Below are basal-plane Drude plasma energy and Debye temperature of 8 crystals of space group P-6m2 that contain silver. They come from PBEsol calculations run in the unnamed plane-wave code.

```
crystal	basal-plane Drude plasma energy (eV)	elastic Debye temperature (K)
AgSn3	8.33	125.4
GaAg2Au	7.23	216.8
InCuAg2	6.98	220.5
TiAgPt2	7.10	258.8
TiTaAg2	4.68	266.1
NiAg3	6.24	280.2
In2Ni3Ag	3.75	307.9
TiAl2Ag	4.36	453.1
```

- The basal-plane Drude plasma energy ranges from 3.75 eV for In2Ni3Ag to 8.33 eV for AgSn3.
- The basal-plane Drude plasma energy and the Debye temperature tend to move in opposite directions.
- The tendency does not hold for TiAgPt2 and InCuAg2. TiAgPt2 has a higher basal-plane Drude plasma energy (7.10 eV vs. 6.98 eV). Its Debye temperature is nonetheless higher (258.8 K vs. 220.5 K).